For 9 zinc-doped crystals, the density of states near the Fermi level and substitution energy were calculated with r2SCAN, using VASP 6.6.1, and are given below.

| crystal | crystal structure | defect | DOS within 0.4 eV of the Fermi level (states/eV per atom) | substitution energy (eV) |
|---|---|---|---|---|
| MgB2 | P6/mmm | Zn-doped, cell of 72 atoms | 0.203 | 1.365 |
| Al3NiCuPt | R3m | Zn-doped, cell of 24 atoms | 0.485 | 0.703 |
| MnAl2Si | P6_3/mmc | Zn-doped, cell of 32 atoms | 0.481 | 0.577 |
| Ac4LiHgGe2 | R-3m | Zn-doped, cell of 32 atoms | 0.778 | 0.417 |
| AuSn | NiAs type | Zn-doped, cell of 32 atoms | 0.320 | 0.303 |
| Ag3Au | Cu3Au type | Zn-doped, cell of 32 atoms | 0.262 | 0.185 |
| Cu3Sn | P6_3/mmc | Zn-doped, cell of 24 atoms | 0.271 | -0.144 |
| Fe | fcc | Zn-doped, cell of 27 atoms | 0.839 | -0.187 |
| CdCu2SnTe2Se2 | Fmm2 | Zn-doped, cell of 32 atoms | 0.210 | -0.231 |

The substitution energies did not follow the densities of states near the Fermi level in any clear way. Of the crystals in the table, 3 contain tin. Their density of states near the Fermi level averaged 0.267 states/eV per atom, whereas the others averaged 0.508 states/eV per atom. The highest density of states near the Fermi level in the table, 0.839 states/eV per atom, was found for Zn-doped Fe. The lowest, 0.203 states/eV per atom, was found for Zn-doped MgB2.

All defects were taken as neutral, with energies referred to atoms exchanged with the pure elements.